We computed the distance to the site's neighbours and change in volume per atom of 8 point defects in crystals that contain zinc at the PBEsol level in VASP, and the table gathers the values.

| crystal | crystal structure | defect | mean distance to neighbours (Å) | change in volume (%) |
|---|---|---|---|---|
| MgZn2CdS4 | Amm2 | Bi-doped, cell of 32 atoms | 2.769 | 2.7 |
| Zn3CdS4 | P3m1 | 4.17% Bi | 2.621 | 2.0 |
| TiZn3 | Cu3Au type | 12.5% Zr | 2.792 | 1.6 |
| LiZnP | half-Heusler | 12.5% Ga | 2.487 | 1.5 |
| BaZnAsF | P4/nmm | 25% Al | 2.542 | 1.2 |
| ZnIn4CdS8 | I-4m2 | Sn-doped, cell of 28 atoms | 2.655 | 0.7 |
| MgZn7O8 | P3m1 | Fe-doped, cell of 48 atoms | 1.962 | 0.2 |
| ZnCo2S4 | spinel | Li-doped, cell of 28 atoms | 2.335 | 0.1 |

Of all the entries, TiZn3 with 12.5% Zr reaches the largest distance to the site's neighbours (2.792 Å), while Fe-doped MgZn7O8 has the smallest distance to the site's neighbours (1.962 Å). On the whole, the distance to the site's neighbours rises with the change in volume per atom.

The trend does not hold for LiZnP with 12.5% Ga and Sn-doped ZnIn4CdS8. Although the change in volume per atom of LiZnP with 12.5% Ga is larger (1.5 % versus 0.7 %), its distance to the site's neighbours (2.487 Å) is smaller than that of Sn-doped ZnIn4CdS8 (2.655 Å). The 3 crystals that contain cadmium have a mean distance to the site's neighbours of 2.682 Å, compared with 2.424 Å for the rest.